We calculate the formation energy, mean nearest-neighbour distance and density of 10 crystals that contain gold with PBEsol, using VASP 6.6.1, and collect the results below.

| crystal | structure | formation energy (eV/atom) | mean nearest-neighbour distance (Å) | density (g/cm³) |
|---|---|---|---|---|
| InAu3 | I4/mmm | -0.1335 | 2.91 | 16.4 |
| HfAu2Sn | Heusler | -0.3249 | 2.93 | 14.9 |
| AuPdSnBi | P3m1 | -0.2782 | 2.76 | 11.7 |
| Au2HgSiTeSe3 | Cm | -0.0969 | 2.45 | 8.1 |
| KAuO2 | P-3m1 | -0.4362 | 2.36 | 7.3 |
| CdAu2SiSe4 | I-4 | -0.1972 | 2.43 | 7.1 |
| Li4AgAuSb2 | P-4m2 | -0.5074 | 2.81 | 6.9 |
| AuSbS2 | P3m1 | 0.0796 | 2.43 | 6.3 |
| Rb2NaAuO | P4/mmm | -0.6791 | 2.73 | 4.8 |
| Mg6CuAu | P4/mmm | -0.1513 | 2.94 | 4.6 |

At 2.94 Å, the mean nearest-neighbour distance of Mg6CuAu is the largest in the set. KAuO2 has the smallest, 2.36 Å. The mean nearest-neighbour distance gives no useful indication of the density here. Similar mean nearest-neighbour distances, 2.93 Å for HfAu2Sn and 2.94 Å for Mg6CuAu, go with distinct densities, 14.9 g/cm³ and 4.6 g/cm³.